**Computed density, Young's modulus, Debye temperature and longitudinal speed of sound for a set of crystals of four elements**

We compute the density, Young's modulus, Debye temperature and longitudinal speed of sound of 11 crystals of four elements with PBEsol, using the unnamed code, and collect the results in the table below.

| crystal | structure | density (g/cm³) | Young's modulus (GPa) | elastic Debye temperature (K) | longitudinal speed of sound (km/s) |
|---|---|---|---|---|---|
| Ti2VC2N | I4mm | 5.50 | 513 | 971.00 | 10.255 |
| ZnFe2Co4Si | P4/nmm | 8.43 | 265 | 521.99 | 6.522 |
| Al3GaIn2P6 | P31m | 3.58 | 104 | 398.72 | 6.106 |
| NbAlCuRh | P4mm | 8.51 | 239 | 454.88 | 6.065 |
| Ca6SiSnN2 | Fm-3m | 3.13 | 97 | 418.44 | 6.002 |
| Ba2ZrGeO6 | Amm2 | 6.55 | 198 | 483.71 | 5.943 |
| ZnAl2SiAs4 | I-42m | 4.20 | 105 | 370.70 | 5.536 |
| PdPtSiGe | Pmc2_1 | 10.87 | 173 | 328.33 | 4.832 |
| ZrTiPb2O6 | P4mm | 8.03 | 120 | 333.70 | 4.671 |
| SrCuAgGe2 | I-4m2 | 6.89 | 100 | 293.59 | 4.331 |
| SiGe2SnO8 | C2 | 3.80 | 40 | 294.63 | 3.246 |

A higher Debye temperature mostly goes with a higher longitudinal speed of sound in this set. Compared with Al3GaIn2P6, Ba2ZrGeO6 has a higher Debye temperature (483.71 K against 398.72 K), yet a lower longitudinal speed of sound (5.943 km/s against 6.106 km/s), contrary to the trend. With 971.00 K, Ti2VC2N reaches the highest Debye temperature of the set. SrCuAgGe2 marks the other end with 293.59 K.

Calculations of this kind leave open whether each of these crystals can be synthesised. Some of them exist only as computed structures.